**Net spin moments per atom in a set of crystals that contain carbon**

For 9 crystals that contain carbon, the net spin moments per atom were calculated with AM05, using VASP, and are listed in the table. The mean atomic mass in the table follows from the chemical formula alone.

| crystal | structure | mean atomic mass (u) | net moment per atom (μB) |
|---|---|---|---|
| CrInCN | P4/mmm | 48 | 0.602 |
| Ta3VC2 | P6_3/mmc | 103 | 0.000 |
| In2Co6CN | Fm-3m | 61 | 0.408 |
| AlInFe6C2 | Fm-3m | 50 | 0.620 |
| TaCrCN | R3m | 65 | 0.469 |
| VGeSnC | P3m1 | 64 | 0.328 |
| CoNiC2 | P4/mmm | 35 | 0.222 |
| TiCrCN | R3m | 31 | 0.239 |
| AlFe3C | Pm-3m | 41 | 0.340 |

The net spin moment per atom is largest for AlInFe6C2 and smallest for Ta3VC2, with values of 0.620 μB and 0.000 μB. In this table, the net spin moment per atom and the mean atomic mass show no clear relation to each other. On average, the net spin moment per atom is 0.543 μB for the 3 crystals that contain indium, and 0.266 μB for the rest.